# Crystals of three elements: band gap, bulk modulus and mean nearest-neighbour distance

We calculated the band gap, bulk modulus and mean nearest-neighbour distance of 7 crystals of three elements. The method was PW91, and the program was Quantum ESPRESSO.

\begin{tabular}{lrrrr}
\hline
crystal & structure & band gap (eV) & bulk modulus (GPa) & mean nearest-neighbour distance (Å) \\
\hline
YNiBi & half-Heusler & 0.20 & 80.9 & 2.81 \\
ScNiBi & half-Heusler & 0.18 & 90.5 & 2.71 \\
BaTiO3 & cubic perovskite & 1.78 & 166.3 & 2.18 \\
SrTiO3 & cubic perovskite & 1.84 & 171.8 & 2.13 \\
PbTiO3 & cubic perovskite & 1.67 & 175.1 & 2.15 \\
CaTiO3 & cubic perovskite & 1.89 & 176.8 & 2.10 \\
Ti4C3N & Pm-3m & 0.00 & 260.6 & 2.15 \\
\hline
\end{tabular}

The bulk modulus of Ti4C3N is the highest in this set, at 260.6 GPa. At the other end, YNiBi has a bulk modulus of 80.9 GPa. Crystals with a higher bulk modulus tend to have a smaller mean nearest-neighbour distance. The trend is not strict. Ti4C3N and SrTiO3 run against this trend. Ti4C3N has the higher bulk modulus (260.6 GPa against 171.8 GPa). Yet its mean nearest-neighbour distance is larger, at 2.15 Å against 2.13 Å.